This entry holds the change in volume per atom and distance to the site's neighbours of 13 chlorine-doped crystals, as calculated with CHGNet 0.3.0 in the chgnet package.

| crystal | crystal structure | defect | change in volume (%) | mean distance to neighbours (Å) |
|---|---|---|---|---|
| Al2Ga2GeO8 | C2/m | Cl-doped, cell of 26 atoms | 8.8 | 2.20 |
| Si2N2O | Cmc2_1 | Cl-doped, cell of 30 atoms | 2.8 | 2.24 |
| MnP2O6 | P-31m | Cl-doped, cell of 27 atoms | 6.6 | 2.29 |
| TiIrO4 | Cmmm | Cl-doped, cell of 24 atoms | 3.2 | 2.34 |
| MgO | rock salt | Cl-doped, cell of 54 atoms | 3.4 | 2.35 |
| MgZnO2 | P3m1 | Cl-doped, cell of 32 atoms | 4.0 | 2.36 |
| TeO3 | R-3c | Cl-doped, cell of 32 atoms | 5.3 | 2.38 |
| TiO2 | Pnma | Cl-doped, cell of 24 atoms | 2.5 | 2.43 |
| In2O3 | Pbcn | Cl-doped, cell of 40 atoms | 3.4 | 2.57 |
| AlP | zinc blende | Cl-doped, cell of 54 atoms | −0.3 | 2.66 |
| AlGaCu2S4 | I-42m | Cl-doped, cell of 32 atoms | 2.1 | 2.81 |
| Cd4SeS3 | P-43m | Cl-doped, cell of 32 atoms | 0.9 | 2.82 |
| ZnInAsTe | R3m | Cl-doped, cell of 28 atoms | −0.1 | 2.82 |

Crystals with a larger distance to the site's neighbours tend to have a smaller change in volume per atom, though not in every case. The tendency does not hold for Cl-doped TeO3 and Cl-doped Si2N2O. Although Cl-doped TeO3 has the larger distance to the site's neighbours, 2.38 Å compared with 2.24 Å, its change in volume per atom of 5.3 % is larger than the 2.8 % of Cl-doped Si2N2O.